The table lists the minimum direct gap, effective hole mass, volume per atom and lattice parameter b of 10 crystals of space group Pm that contain sulfur. All values were calculated with rev-vdW-DF2 in CP2K 2026.2.

| crystal | minimum direct gap (eV) | hole mass (mₑ) | volume per atom (Å³) | b (Å) |
|---|---|---|---|---|
| LiAuH2S2 | 0.69 | 0.4 | 16.2 | 4.2730 |
| Ge8Se7S | 0.77 | 0.4 | 24.0 | 3.9155 |
| Sn2Se3S | 0.64 | 0.6 | 26.0 | 3.8717 |
| SnSeS | 0.69 | 0.6 | 25.3 | 3.8372 |
| WMoS4 | 1.61 | 0.7 | 18.2 | 3.2159 |
| W2Mo2SeS7 | 1.38 | 0.8 | 18.5 | 3.1991 |
| WSeS | 1.17 | 0.8 | 19.6 | 3.2431 |
| MoSeS | 1.08 | 0.9 | 19.6 | 3.2563 |
| WMoSe2S2 | 1.30 | 0.9 | 19.6 | 3.2529 |
| Mo4TeSe3S4 | 1.10 | 1.0 | 20.3 | 3.2857 |

The lattice parameter b ranges from 3.1991 Å for W2Mo2SeS7 to 4.2730 Å for LiAuH2S2. The data show a tendency for the minimum direct gap and the lattice parameter b to move in opposite directions. A crystal with a larger minimum direct gap mostly has a smaller lattice parameter b.

One exception concerns LiAuH2S2 and Sn2Se3S. Of the two, LiAuH2S2 has the larger minimum direct gap, at 0.69 eV compared with 0.64 eV. Its lattice parameter b of 4.2730 Å is nevertheless larger than the 3.8717 Å found for Sn2Se3S. The 5 crystals that contain molybdenum have a mean lattice parameter b of 3.2420 Å. The remaining crystals average 3.8281 Å.